Computed electron affinity and ionisation energy in films that contain nitrogen

Below are 7 films that contain nitrogen. Their electron affinity and ionisation energy come from HSE06 calculations run in the unnamed plane-wave code. All structures used here come from an earlier relaxation with PBEsol.

```
crystal	crystal structure	film	electron affinity (eV)	ionisation energy (eV)
ZnCd3Ge4N8(010)	–	14 Å, Zn at the surface	4.59	6.840
GaIn3N4(11-20)	R3m	8.6 Å	4.43	5.775
SiGeSnN4(100)	–	14 Å, Sn at the surface	4.83	4.939
Sc3GaIn2N6(010)	C2/m	14.4 Å	2.85	4.503
Sc2InN3(10-10)	P-3m1	11.2 Å	3.18	4.002
Y2ScGaN4(11-20)	R3m	8.2 Å	1.94	3.541
YSc2N3(110)	I4/mmm	4.6 Å	2.01	3.416
```

The largest electron affinity in the set belongs to SiGeSnN4(100) at 4.83 eV, the smallest to Y2ScGaN4(11-20) at 1.94 eV. Sorting by ionisation energy roughly sorts by electron affinity as well, in the same direction. One case against the tendency: ZnCd3Ge4N8(010) has an ionisation energy of 6.840 eV and SiGeSnN4(100) one of 4.939 eV, but the electron affinity of ZnCd3Ge4N8(010) (4.59 eV) is smaller than that of SiGeSnN4(100) (4.83 eV). Averaged over the 4 crystals that contain scandium, the electron affinity is 2.50 eV. Over the rest it is 4.62 eV.